For 12 crystals that contain tellurium, we calculated the formation energies using PBEsol as implemented in VASP 6.6.1, and the results are collected here. The mean atomic mass is set by the formula, not by the calculations.

| crystal | structure | formation energy (eV/atom) | mean atomic mass (u) |
|---|---|---|---|
| Sn4Te3S | Pm | −0.31 | 111 |
| ZnHgTeS | P4/mmm | −0.06 | 106 |
| Zn3Cd3Te4SeS | P1 | −0.43 | 96 |
| Sr4Te3O | Pm-3m | −1.65 | 94 |
| Sb4Te2Se | R-3m | −0.13 | 117 |
| ZnCd4Te5 | R3m | −0.37 | 115 |
| InAgTeS | I2_12_12_1 | −0.30 | 96 |
| ZrHfTeSeS2 | C2 | −0.93 | 90 |
| Zn5CdTe2S4 | Cm | −0.60 | 69 |
| KY3TeSeS3 | P-6 | −1.32 | 68 |
| Mg3Te2Se | I-4m2 | −0.94 | 68 |
| Sb4TeSe | P-3m1 | −0.08 | 116 |

Crystals with a higher mean atomic mass tend to have a higher formation energy as well. An exception appears for Sr4Te3O and Zn5CdTe2S4, where Sr4Te3O has the higher mean atomic mass (94 u against 69 u) but a lower formation energy (−1.65 eV/atom against −0.60 eV/atom).